### Calculated density of states near the Fermi level and formation energy of crystals that contain hafnium

Values of density of states near the Fermi level and formation energy are given for 11 crystals that contain hafnium. All were calculated with r2SCAN in VASP 6.6.1.

```
crystal,structure,DOS within 0.2 eV of the Fermi level (states/eV per atom),formation energy (eV/atom)
Zr3Hf3C4,P3m1,0.215,-0.8920
ZrHf2TiSi4,Pm,0.246,-0.8560
HfTa2C3,Immm,0.262,-0.9074
ZrHf4N5,I4/m,0.298,-1.9904
ZrHf3N4,C2/m,0.302,-1.9943
Hf2TaSi2,P4/mbm,0.338,-0.8381
HfTi2IrSi4,Pm,0.456,-0.6488
HfV3C4,C2/m,0.490,-0.6574
HfCoNiSi2,Cccm,0.520,-0.7353
HfMoTe2Se2,P2/m,0.625,-0.6813
HfCoNiSi2,I-4m2,0.716,-0.7169
```

The highest density of states near the Fermi level in the table belongs to HfCoNiSi2 (I-4m2) (0.716 states/eV per atom), the lowest density of states near the Fermi level to Zr3Hf3C4 (0.215 states/eV per atom). Where the density of states near the Fermi level is higher, the formation energy is mostly higher as well. The tendency does not hold in every case. Compare ZrHf3N4 and Zr3Hf3C4: the former has the higher density of states near the Fermi level (0.302 states/eV per atom against 0.215 states/eV per atom), but its formation energy is lower (-1.9943 eV/atom against -0.8920 eV/atom). HfCoNiSi2 (I-4m2) and HfTi2IrSi4 also depart from the tendency. HfCoNiSi2 (I-4m2) has the higher density of states near the Fermi level (0.716 states/eV per atom vs. 0.456 states/eV per atom) but the lower formation energy (-0.7169 eV/atom vs. -0.6488 eV/atom). Splitting the table into the 4 crystals that contain zirconium and the rest gives a mean density of states near the Fermi level of 0.265 states/eV per atom for the first group and 0.487 states/eV per atom for the second.